### Calculated mean nearest-neighbour distance, formation energy and density for crystals that contain indium

This table collects calculated mean nearest-neighbour distance, formation energy and density for 14 crystals that contain indium. The method throughout is PBE, and the program is the unnamed code. Unlike the other columns, the mean atomic mass was not calculated but simply taken from the formula.

| crystal | structure | mean nearest-neighbour distance (Å) | formation energy (eV/atom) | mean atomic mass (u) | density (g/cm³) |
|---|---|---|---|---|---|
| Na8MgIn3Pb4 | P-6m2 | 3.21 | -0.1202 | 86 | 4.73 |
| In4Ag3 | Amm2 | 2.97 | 0.0027 | 112 | 8.19 |
| Al5In3Au4 | P-42m | 2.67 | -0.3236 | 106 | 8.50 |
| AlGa2InSb3As | Cm | 2.63 | -0.1590 | 90 | 4.99 |
| In3AsP2 | P4mm | 2.62 | -0.0155 | 80 | 5.82 |
| GaIn3As4 | P3m1 | 2.61 | -0.2347 | 89 | 5.26 |
| GaIn5As6 | Cm | 2.60 | -0.2517 | 91 | 5.30 |
| In2TeS2 | Imm2 | 2.60 | -0.4460 | 84 | 4.51 |
| In4AsP3 | I2_12_12_1 | 2.59 | -0.2391 | 78 | 4.79 |
| AlGa2In3As3P3 | P31c | 2.50 | -0.2778 | 69 | 4.59 |
| In2SbN | P-4m2 | 2.41 | 0.3053 | 91 | 6.12 |
| YInN2 | Imm2 | 2.35 | -0.6652 | 58 | 6.87 |
| NaGaInCuO4 | P3m1 | 2.02 | -1.2851 | 42 | 5.13 |
| Al2GaInO6 | R3 | 1.93 | -2.2824 | 33 | 5.49 |

The highest formation energy in the table belongs to In2SbN (0.3053 eV/atom). The lowest formation energy belongs to Al2GaInO6 (-2.2824 eV/atom). As a rule, crystals with a higher formation energy also have a higher mean atomic mass, though the tendency is not strict.

One exception is In3AsP2. Its formation energy is higher than that of Al5In3Au4 (-0.0155 eV/atom against -0.3236 eV/atom), yet its mean atomic mass is lower (80 u against 106 u). A mean formation energy of -0.7484 eV/atom is found for the 6 crystals that contain gallium, against -0.1877 eV/atom for all other crystals in the table.